## The lattice parameter a and width of the top valence band of crystals of the 2H-MoS2 type

The table lists 6 crystals of the 2H-MoS2 type. For each one it gives the lattice parameter a and width of the top valence band. All values were calculated with r2SCAN+rVV10 in the unnamed code.

```
crystal  a (Å)  top valence band width (eV)
WS2       3.17                          1.9
MoS2      3.17                          1.7
WSe2      3.30                          1.6
MoSe2     3.31                          1.4
MoTe2     3.54                          1.1
HgI2      4.16                          0.5
```

The width of the top valence band ranges from 0.5 eV for HgI2 up to 1.9 eV for WS2. The width of the top valence band and the lattice parameter a tend to move in opposite directions. Where the width of the top valence band is larger, the lattice parameter a is usually smaller. Look at MoS2 1.7 eV, MoSe2 1.4 eV, MoTe2 1.1 eV. Only one element changes, down a single group, and the width of the top valence band goes down every time.